Maximum atomic spin moment and mean nearest-neighbour distance of films with (100) faces that contain oxygen

This entry collects the maximum atomic spin moment and mean nearest-neighbour distance of 12 films with (100) faces that contain oxygen. All values come from PBE calculations run in the unnamed code.

\begin{tabular}{lrrrr}
\hline
crystal & crystal structure & film & max. spin moment of an atom (μB) & mean nearest-neighbour distance (Å) \\
\hline
TiRuO4(100) & Cmmm & 6.5 Å & 0.9 & 1.889 \\
CoCu2O3(100) & Pmmn & 5.7 Å & 1.9 & 1.794 \\
V2SO3(100) & – & 9 Å, S at the surface & 1.1 & 1.916 \\
Ru3W3S2O10(100) & – & 10 Å, S at the surface & 0.5 & 1.982 \\
VO2(100) & P4\_2/mnm & 11.5 Å & 1.0 & 1.854 \\
Sr2NiWO6(100) & I4/m & 11.2 Å & 1.5 & 2.004 \\
BaSrCuO3(100) & Pmmn & 7.4 Å & 0.1 & 2.110 \\
VTeO(100) & Cmmm & 12.8 Å & 1.5 & 2.124 \\
V2SeO3(100) & – & 9 Å, Se at the surface & 1.1 & 1.942 \\
Sr2NiMoO6(100) & I4/m & 5.6 Å & 1.4 & 1.956 \\
Ru3W3Se2O10(100) & – & 10 Å, Se at the surface & 0.4 & 1.999 \\
MgCoO2(100) & Pmn2\_1 & 9.8 Å & 2.4 & 1.918 \\
\hline
\end{tabular}

No consistent pattern links the mean nearest-neighbour distance to the maximum atomic spin moment among these crystals.